The table below lists the calculated minimum optical phonon frequency, density and maximum zone-centre phonon frequency without LO shift of 16 crystals of two elements. All values were obtained with CHGNet 0.3.0 in the chgnet package.

```
crystal    structure  min. optical phonon at Γ (cm⁻¹)  density (g/cm³)  max. phonon at Γ, no LO shift (cm⁻¹)
SrB6           Pm-3m                           145.34              3.4                                1079.9
SiC         wurtzite                           158.16              3.2                                 665.0
Ga2S3           R-3c                           -87.74              4.1                                 297.0
YB6            Pm-3m                          -146.36              3.7                                1428.9
MgC2          I4/mmm                           241.97              2.2                                1799.9
Gd2O3          P-3m1                            90.90              8.3                                 449.8
CuO         P4_2/mmc                           127.98              5.9                                 408.9
FeS        NiAs type                          -142.73              6.0                                 275.1
HfO2        P4_2/nmc                           -42.21             10.3                                 653.6
CaPt2    cubic Laves                            38.58             12.4                                 173.8
Si3Ge            R3m                            88.43              3.1                                 383.5
ZrCo2    cubic Laves                            62.01              8.4                                 152.8
Fe2Si          P-3m1                            60.37              7.1                                 271.7
RhBi       NiAs type                            45.62             12.0                                 142.2
Co3O4          Fd-3m                           121.08              5.9                                 431.5
CaB6           Pm-3m                            91.91              2.5                                1319.7
```

The maximum zone-centre phonon frequency without LO shift ranges from 142.2 cm⁻¹ for RhBi up to 1799.9 cm⁻¹ for MgC2. Crystals with a higher maximum zone-centre phonon frequency without LO shift tend to have a lower density.

The trend does not hold for HfO2 and Ga2S3. Although the maximum zone-centre phonon frequency without LO shift of HfO2, 653.6 cm⁻¹, is higher than that of Ga2S3, 297.0 cm⁻¹, its density is higher, at 10.3 g/cm³ against 4.1 g/cm³. The comparison of YB6 with Si3Ge departs from the tendency as well, since YB6 has the higher maximum zone-centre phonon frequency without LO shift, 1428.9 cm⁻¹ compared with 383.5 cm⁻¹, while its density is higher, at 3.7 g/cm³ against 3.1 g/cm³. The mean maximum zone-centre phonon frequency without LO shift is 1276.2 cm⁻¹ among the 3 crystals that contain boron and 469.6 cm⁻¹ among the rest. With an almost equal maximum zone-centre phonon frequency without LO shift, 665.0 cm⁻¹ for SiC and 653.6 cm⁻¹ for HfO2, the two crystals still differ clearly in their density: 3.2 g/cm³ against 10.3 g/cm³.

Where the table lists a negative phonon frequency, this should be read as an imaginary frequency, which means the structure is not stable in this form.